# Calculated elastic constant C44 and longitudinal speed of sound for crystals that contain sulfur

The following table gives the elastic constant C44 and longitudinal speed of sound for 7 crystals that contain sulfur. The values are results of PET-OMat-S calculations run in UPET 0.3.1.

| crystal | C44 (GPa) | longitudinal speed of sound (km/s) |
|---|---|---|
| Cd4Te2SeS (R3m) | 12 | 3.4 |
| Sn2Pb2TeSe2S (P4/mmm) | 12 | 3.3 |
| Mg4Hg2SeS5 (P3m1) | 16 | 4.2 |
| AlAgHg2S4 (I-42m) | 25 | 3.7 |
| MgCd2Se2S (P3m1) | 31 | 4.4 |
| ZnCuSeS (P3m1) | 20 | 4.4 |
| ZrSiS (P4/nmm) | 88 | 7.2 |

The highest longitudinal speed of sound in the table belongs to ZrSiS (7.2 km/s), whereas the lowest longitudinal speed of sound is found for Sn2Pb2TeSe2S (3.3 km/s). As a rule, though not without exceptions, a higher longitudinal speed of sound is accompanied by a higher elastic constant C44. Against this tendency, Mg4Hg2SeS5 has a higher longitudinal speed of sound than AlAgHg2S4 (4.2 km/s and 3.7 km/s) but a lower elastic constant C44 (16 GPa and 25 GPa).